The lattice parameter a, band gap and effective hole mass in the following table were computed in GPAW 26.7.0 with MS2, for 7 crystals with the rock-salt structure. I added the mean atomic mass for comparison. It comes from the formula, not from the calculations.

```
crystal   a (Å)  band gap (eV)  hole mass (mₑ)  mean atomic mass (u)
PbTe     6.4344          0.649           0.089                167.40
CaSe     5.9374          2.525           0.444                 59.52
SrSe     6.2652          2.623           0.484                 83.30
MgS      5.1880          3.419           0.533                 28.18
NaI      6.4527          4.488           0.846                 74.95
NaBr     5.9395          5.000           1.076                 51.45
NaCl     5.5854          5.964           1.346                 29.22
```

There is no exception here: the crystals follow the same order in effective hole mass as in band gap. On average, the effective hole mass is 1.089 mₑ for the 3 crystals that contain sodium and 0.388 mₑ for the remaining ones.